# Table of crystals that contain calcium with band gap and mean nearest-neighbour distance

The following table holds calculated band gap and mean nearest-neighbour distance for 18 crystals that contain calcium. The unnamed code was used with HSE06 for all of them.

| crystal | structure | band gap (eV) | mean nearest-neighbour distance (Å) |
|---|---|---|---|
| CaCu2S2 | P-3m1 | 2.4 | 2.48 |
| CaYFe2O5 | P4/mmm | 0.0 | 2.09 |
| Ca3PbF8 | Pm-3m | 6.5 | 2.41 |
| CaWO4 | I4_1/a | 5.8 | 1.89 |
| CaPbF4 | P4/mmm | 5.8 | 2.44 |
| CaInAgSe3 | Cm | 1.3 | 2.64 |
| CaCu2Te2 | P-3m1 | 1.9 | 2.76 |
| SrCaGe2O6 | Pmma | 2.4 | 2.03 |
| Ca2AlRuO6 | Fm-3m | 1.8 | 2.03 |
| CaF2 | fluorite | 9.3 | 2.37 |
| CaZrN2 | R-3m | 1.4 | 2.31 |
| Ca2LiPt | R3m | 0.0 | 2.77 |
| CaTe | NiAs type | 2.5 | 3.20 |
| CaWS4 | I4_1/a | 1.7 | 2.32 |
| CaHfN2 | I4_1/amd | 1.1 | 2.22 |
| CaHfN2 | R-3m | 1.5 | 2.30 |
| Ca2LiRuO6 | I4/m | 0.0 | 1.98 |
| CaAu2Sn2 | C2/m | 0.0 | 2.84 |

Take the 3 crystals that contain fluorine. Their band gaps average 7.2 eV. The remaining crystals average 1.6 eV. In this table the band gap and the mean nearest-neighbour distance show no clear relation.

Calculations of this kind do not show whether all of these crystals can be made. Some of them exist only on paper.